Films with (100) faces compared by work function and density of states near the Fermi level

Values: work function and density of states near the Fermi level of 13 films with (100) faces, obtained from LDA calculations run in CP2K. Each structure was first relaxed with PBE.

| crystal | crystal structure | film | work function (eV) | DOS within 0.2 eV of the Fermi level (states/eV per atom) |
|---|---|---|---|---|
| Zr2Zn(100) | I4/mmm | 4.9 Å | 3.74 | 1.2 |
| CaNi2Si2(100) | I4/mmm | 4.0 Å | 4.00 | 0.8 |
| Ti3CN2(100) | P2_1/m | 5.2 Å | 4.01 | 0.6 |
| Ti4CN(100) | C2/m | 4.5 Å | 4.10 | 0.6 |
| CaMnBi2(100) | P4/nmm | 4.6 Å | 4.18 | 0.7 |
| TiAl3(100) | I4/mmm | 7.7 Å | 4.42 | 0.8 |
| ZrAl3(100) | I4/mmm | 6.0 Å | 4.46 | 0.7 |
| ZnCu2(100) | C2/m | 15.7 Å | 4.51 | 0.3 |
| Si4Ge4SnC(100) | Imm2 | 5.7 Å | 4.63 | 0.3 |
| Fe2SiGe(100) | P2_1 | 4.6 Å | 4.64 | 0.7 |
| AlCu(100) | C2/m | 8.6 Å | 4.68 | 0.3 |
| Ge3SnPb2(100) | I-4m2 | 6.7 Å | 4.70 | 0.4 |
| B3AsN2(100) | C2/m | 5.4 Å | 5.32 | 0.1 |

Of all entries, B3AsN2(100) has the largest work function, at 5.32 eV, while Zr2Zn(100) has the smallest, at 3.74 eV. In most pairs of crystals, the one with the larger work function has the lower density of states near the Fermi level. The trend fails for TiAl3(100) against Ti3CN2(100). With the larger work function (4.42 eV against 4.01 eV), TiAl3(100) has the higher density of states near the Fermi level (0.8 states/eV per atom against 0.6 states/eV per atom).